Below are the minimum direct gap and lattice parameter a for 8 crystals of space group I-4m2 that contain nitrogen. All values are my own calculations, done with AM05 in SIESTA.

```
crystal,minimum direct gap (eV),a (Å)
Al2In3N5,0.591,3.37
Mg4SbNCl2,0.629,5.17
Ga2InN3,0.743,3.30
Mg4AsNCl2,1.299,5.03
Sc2AlInN4,1.463,4.49
Mg4PNCl2,1.660,4.98
Al2InN3,1.842,3.25
Sc2InN3,1.966,3.49
```

I see no clear relation between lattice parameter a and minimum direct gap in this table. Of all entries, Mg4SbNCl2 comes out with the largest lattice parameter a (5.17 Å). The smallest lattice parameter a is that of Al2InN3, at 3.25 Å. Going down the group in the series Mg4PNCl2 4.98 Å, Mg4AsNCl2 5.03 Å, Mg4SbNCl2 5.17 Å, the lattice parameter a rises at every step.